Using FLEUR with PBEsol, the band gaps were calculated for 16 crystals of space group R3m, and the table below presents them side by side. Before these calculations, the crystal structures had been relaxed with a different method, namely PBE. The mean atomic mass requires no calculation of the crystal at all, since it follows from the formula.

```
crystal    mean atomic mass (u)  band gap (eV)
In2SbAs                  106.58           0.00
CdSnN2                    64.78           0.00
Hf3N2                    112.70           0.00
TaNb2VN4                  59.22           0.00
La2CoNi                   98.86           0.00
SnPbBiP                  141.47           0.00
FeCoNiPt                  92.14           0.00
AlGaSbAs                  73.35           0.19
Zn2TeS                    72.60           0.20
Si3Ge                     39.22           0.46
Al2GaInP4                 45.30           1.16
HfSiC2                    57.65           1.19
ScAgPBr                   65.93           1.43
Mg4CdSe5                  60.45           1.52
MgAlInO4                  32.87           2.37
KNbO3                     36.00           2.41
```

As a tendency, the crystals whose mean atomic mass is higher show a smaller band gap, even if a few do not fit. Compare AlGaSbAs with TaNb2VN4: AlGaSbAs has the higher mean atomic mass, 73.35 u against 59.22 u, while its band gap of 0.19 eV is larger than the 0.00 eV of TaNb2VN4. Although CdSnN2 and ScAgPBr hardly differ in mean atomic mass (64.78 u and 65.93 u), they are clearly apart in band gap, the values being 0.00 eV for CdSnN2 and 1.43 eV for ScAgPBr. Grouping the table in two, the 3 crystals that contain nitrogen reach a mean band gap of 0.00 eV, and the other crystals one of 0.84 eV.